For 9 crystals of space group Imm2 that contain antimony, the minimum direct gaps come from calculations with LAK in VASP. The table collects them. These calculations start from structures relaxed with a different method, r2SCAN. The mean atomic mass comes from the formula, not from the calculations.

```
crystal     mean atomic mass (u)  minimum direct gap (eV)
In3SbAsP                      95                    0.462
GaIn2Sb3                     111                    0.283
Ga3In2Sb5                    105                    0.325
B5Sb3As2                      57                    1.202
Al4GaSb5                      79                    1.711
Ga3Sb2As                      88                    0.616
Al5SbAs2P2                    47                    1.648
Al2GaSb3                      81                    1.586
AlGa2Sb2As                    81                    0.840
```

The minimum direct gap ranges from 0.283 eV for GaIn2Sb3 to 1.711 eV for Al4GaSb5. In general, a larger minimum direct gap goes with a lower mean atomic mass.

Al4GaSb5 and B5Sb3As2 break the tendency. With 1.711 eV, Al4GaSb5 has a larger minimum direct gap than B5Sb3As2, which has 1.202 eV. Yet the mean atomic mass of Al4GaSb5, 79 u, is higher than that of B5Sb3As2, 57 u. The 3 crystals that contain indium have a mean minimum direct gap of 0.357 eV. The others have a mean of 1.267 eV.